The table lists the band gaps of 6 crystals of space group I-42m, which I calculated with PBE in FLEUR. The calculations start from structures previously relaxed with PBEsol. Unlike the other columns, the mean atomic mass follows directly from the formula. With PBE, calculated band gaps usually come out smaller than measured values.

```
crystal     band gap (eV)  mean atomic mass (u)
LiZr4CuSb6          0.000                    97
In4SbP3             0.257                    84
ScZn2CuS4           1.612                    46
Zn3BeO4             1.667                    34
BaSrZr2O6           3.593                    50
LaYAl2O6            3.708                    38
```

LaYAl2O6 has the largest band gap in the table (3.708 eV), and LiZr4CuSb6 has the smallest band gap (0.000 eV). The mean atomic mass and the band gap tend to run against each other: a higher mean atomic mass mostly comes with a smaller band gap.

An exception to this tendency: BaSrZr2O6 has a mean atomic mass of 50 u, above the 46 u of ScZn2CuS4, but its band gap (3.593 eV) is larger than that of ScZn2CuS4 (1.612 eV). The mean band gap is 2.989 eV for the 3 crystals that contain oxygen and 0.623 eV for the remaining ones.